**Outward shift of the neighbours and maximum gap near the Fermi level of point defects in crystals that contain indium, computed values**

Listed here are 10 point defects in crystals that contain indium together with their outward shift of the neighbours and maximum gap near the Fermi level, which were computed with PBE using GPAW 26.7.0.

| crystal | crystal structure | defect | mean outward shift of neighbours (Å) | max. gap near the Fermi level (eV) |
|---|---|---|---|---|
| AlIn2As2P | P3m1 | In vacancy (next to 1 As and 3 P), cell of 23 atoms | −0.17 | 0.5 |
| AlGaInAs3 | Imm2 | Ga-on-In antisite, cell of 30 atoms | −0.13 | 0.3 |
| Al3InP4 | Amm2 | In vacancy, cell of 31 atoms | 0.20 | 0.8 |
| Al2In2Te3Se3 | – | Te-on-Se antisite (next to 1 Al and 2 In), sheet, cell of 20 atoms | 0.07 | 0.4 |
| Al3InN4 | Pm-3m | Al-on-In antisite, cell of 32 atoms | −0.12 | 2.0 |
| Y2ScInN4 | I-4m2 | Y-on-Sc antisite, cell of 32 atoms | 0.06 | 0.9 |
| AlInCu2Se4 | I-4 | Cu vacancy (site 2 of 2), cell of 31 atoms | −0.09 | 0.5 |
| GaInSe2 | – | In vacancy, sheet, cell of 31 atoms | 0.01 | 1.0 |
| ScIn3O6 | R3 | Sc-on-In antisite (site 2 of 3), cell of 30 atoms | −0.06 | 2.3 |
| AlInCdS4 | – | S vacancy (next to 3 Cd and 1 In), sheet, cell of 27 atoms | −0.22 | 0.9 |

No evident connection between the maximum gap near the Fermi level and the outward shift of the neighbours emerges from these data. The maximum gap near the Fermi level is largest for the Sc-on-In antisite in ScIn3O6, at 2.3 eV, and smallest for the Ga-on-In antisite in AlGaInAs3, at 0.3 eV.